Minimum direct gaps calculated for crystals that contain magnesium

For 12 crystals that contain magnesium we have calculated the minimum direct gaps with AM05, using ABINIT 10.8.3, and the results are collected in the following table. The geometry of each crystal comes from an earlier relaxation with PBE, which is a different method from the one used here. The mean atomic mass in the table is not a result of the calculations. It follows directly from the formula.

```
crystal,minimum direct gap (eV),mean atomic mass (u)
Mg2ZnTe2S (P3m1),0.569,67
MgHgS2 (P3m1),0.736,72
MgV2SnO8 (Amm2),0.888,31
Mg3HgO4 (Cmmm),1.032,42
MgZn2O3 (P3m1),1.259,34
Mg2TeS (P3m1),1.514,52
MgZn3S4 (Pmm2),2.232,44
MgTa2SnO8 (Amm2),2.376,53
MgF2 (Imma),6.745,21
MgF2 (Pa-3),6.755,21
MgF2 (rutile),6.885,21
MgF2 (fluorite),6.892,21
```

On the whole, the minimum direct gap is smaller where the mean atomic mass is higher. This is a tendency, not a strict law. Exceptions exist, and MgTa2SnO8 and MgV2SnO8 provide one. Although MgTa2SnO8 has the higher mean atomic mass of the two, 53 u against 31 u, its minimum direct gap of 2.376 eV is larger than that of MgV2SnO8, 0.888 eV. The minimum direct gap spans a range from 0.569 eV for Mg2ZnTe2S up to 6.892 eV for MgF2 (fluorite). Taking the 4 crystals that contain fluorine on their own, we find a mean minimum direct gap of 6.819 eV. For the remaining crystals the mean is 1.326 eV.

A word of caution is in order: the calculations do not establish that each of these crystals can be made, and some of them exist only on paper.